Listed here are the change in volume per atom and distance to the site's neighbours of 12 point defects in crystals that contain silicon. All values were obtained from PBEsol calculations run in the unnamed code.

| crystal | crystal structure | defect | change in volume (%) | mean distance to neighbours (Å) |
|---|---|---|---|---|
| SiSn | R3m | 25% Ga | 1.286 | 2.5297 |
| Si | Cmcm | 1.67% Be | -0.928 | 2.2382 |
| Si2Ge7Sn | R3m | 16.7% Ga | 0.211 | 2.4479 |
| Ca2SiO4 | I4/mmm | Ga-doped, cell of 35 atoms | 3.067 | 1.9297 |
| CaSi2 | R-3m | 6.25% Sb, −1.2% biaxial strain in the (0001) plane | 1.053 | 2.5894 |
| YSi2 | I4_1/amd | Ga-doped, cell of 54 atoms | 0.179 | 2.3715 |
| MoSi5C6 | Cm | N-doped, cell of 36 atoms | -0.503 | 1.9149 |
| Si3Ge3Sn2 | Cm | Sb-doped, cell of 32 atoms | 1.698 | 2.7221 |
| SiGe5N8 | Pm | Ce-doped, cell of 28 atoms | 4.854 | 2.1448 |
| TiWSi2Ge2 | F222 | 25% V | -0.811 | 2.8346 |
| Mg2Zn2SiGeS8 | C2/m | In-doped, cell of 28 atoms | 2.214 | 2.5783 |
| TiNbSi4 | F222 | 25% Zn | 3.005 | 2.8526 |

Within this table, distance to the site's neighbours cannot be predicted from change in volume per atom in any evident way. Of all entries, TiNbSi4 with 25% Zn has the largest distance to the site's neighbours, at 2.8526 Å, while N-doped MoSi5C6 has the smallest distance to the site's neighbours, at 1.9149 Å.